**Density and mean nearest-neighbour distance of crystals that contain germanium: calculated values**

Calculations with LDA in VASP 6.6.1 provided the density and mean nearest-neighbour distance of the 16 crystals that contain germanium collected in the following table.

```
crystal            density (g/cm³)  mean nearest-neighbour distance (Å)
HgGeH6 (Fm-3m)                4.97                                 1.73
GeSiC2 (P3m1)                 4.74                                 1.90
ZrGe5N8 (R-3m)                6.43                                 1.93
In2CdGeO6 (P-6m2)             6.69                                 1.98
Ge7C (R3)                     6.08                                 2.17
Si14GePb (P-42m)              3.35                                 2.37
Cu2Ge (P4/nmm)                8.49                                 2.43
Si2GeSn (Pmm2)                4.38                                 2.43
Si2GeSn (P-4m2)               4.31                                 2.46
Ge3Sn (P6_3mc)                5.51                                 2.49
AlNi4Ge3 (Im-3m)              8.32                                 2.50
TiSiGe (Fdd2)                 5.74                                 2.55
AlGeTe3 (P-31m)               5.61                                 2.59
GeTe2 (P3_221)                6.03                                 2.64
Ge3SeS2 (P-3m1)               5.14                                 2.68
GeBi2Te4 (I-4m2)              7.45                                 2.99
```

The density does not follow the mean nearest-neighbour distance in any recognizable way across the crystals listed. Among the crystals in the table, 5 contain silicon. Their mean density is 4.50 g/cm³, compared with 6.43 g/cm³ for the remainder. For AlNi4Ge3 the mean nearest-neighbour distance is 2.50 Å and for TiSiGe it is 2.55 Å, almost the same value, while the density amounts to 8.32 g/cm³ for the former and 5.74 g/cm³ for the latter. Of all the entries, Cu2Ge shows the highest density (8.49 g/cm³), while Si14GePb shows the lowest density (3.35 g/cm³).

Volumes obtained with LDA are generally a little smaller than measured values, so that the densities are somewhat overestimated.